## Computed maximum atomic spin moment and maximum gap near the Fermi level for point defects in crystals that contain potassium

The table lists maximum atomic spin moment and maximum gap near the Fermi level for 13 point defects in crystals that contain potassium. All values were calculated with r2SCAN in VASP.

| crystal | crystal structure | defect | max. spin moment of an atom (μB) | max. gap near the Fermi level (eV) |
|---|---|---|---|---|
| KPd2O3 | R-3m | K vacancy, cell of 23 atoms | 0.1 | 0.720 |
| K2PtCl4 | P4/mmm | Se-doped, cell of 28 atoms | 0.4 | 0.960 |
| K4CdP2 | R-3m | K vacancy (9-fold site), cell of 27 atoms | 0.1 | 1.104 |
| K2MnS2 | Ibam | 12.5% As | 4.3 | 1.141 |
| KSn2Cl5 | I4/mcm | 25% In | 0.4 | 1.673 |
| KCrS2 | R-3m | Na-doped, cell of 28 atoms | 3.1 | 1.730 |
| K2PdCl4 | P4/mmm | Cl vacancy, cell of 27 atoms | 0.7 | 1.899 |
| KH | rock salt | H vacancy, cell of 31 atoms | 0.0 | 2.459 |
| K3TaO8 | I-42m | Ti-doped, cell of 48 atoms | 0.1 | 3.088 |
| K2CdSe2O6 | R-3m | Al-doped, cell of 44 atoms | 0.3 | 3.905 |
| KNa2AsO4 | I-42m | Si-doped, cell of 32 atoms | 0.2 | 3.975 |
| KZnF3 | cubic perovskite | Zn vacancy, cell of 34 atoms | 0.1 | 5.279 |
| K2NaAlF6 | Fm-3m | Al vacancy, cell of 39 atoms | 0.5 | 5.943 |

The maximum atomic spin moment is largest for K2MnS2 with 12.5% As (4.3 μB) and smallest for the H vacancy in KH (0.0 μB). Sorting these crystals by maximum atomic spin moment gives no clear order in maximum gap near the Fermi level.